### Calculated volume per atom and density of crystals that contain bromine

For 7 crystals that contain bromine, the volume per atom and density given in the table were obtained from MACE-MPA-0+D3(BJ) calculations performed with MACE. The column of mean atomic masses is derived from the formulas and is not a result of the calculations.

```
crystal    structure  volume per atom (Å³)  density (g/cm³)  mean atomic mass (u)
LuScBr2O2       P4mm                 18.45              6.2                  68.6
ZrBrN           Pmmn                 21.12              4.9                  61.7
NiBr2           R-3m                 23.04              5.2                  72.8
CaBrCl          P2/m                 29.86              2.9                  51.8
ZrBr4           P2/c                 32.05              4.3                  82.2
K2PtBr4       P4/mmm                 34.27              4.1                  84.7
RbBr       rock salt                 40.42              3.4                  82.7
```

Among the crystals in the table, RbBr has the largest volume per atom (40.42 Å³), whereas LuScBr2O2 has the smallest (18.45 Å³). A smaller volume per atom is mostly found in crystals whose density is higher. Not all pairs follow the trend. For K2PtBr4, the density is higher than for CaBrCl (4.1 g/cm³ against 2.9 g/cm³), while the volume per atom of K2PtBr4 (34.27 Å³) is larger than that of CaBrCl (29.86 Å³). The higher density of K2PtBr4 compared with CaBrCl, despite its larger volume per atom, follows from its heavier atoms. The mean atomic mass is 84.7 u for K2PtBr4 and 51.8 u for CaBrCl.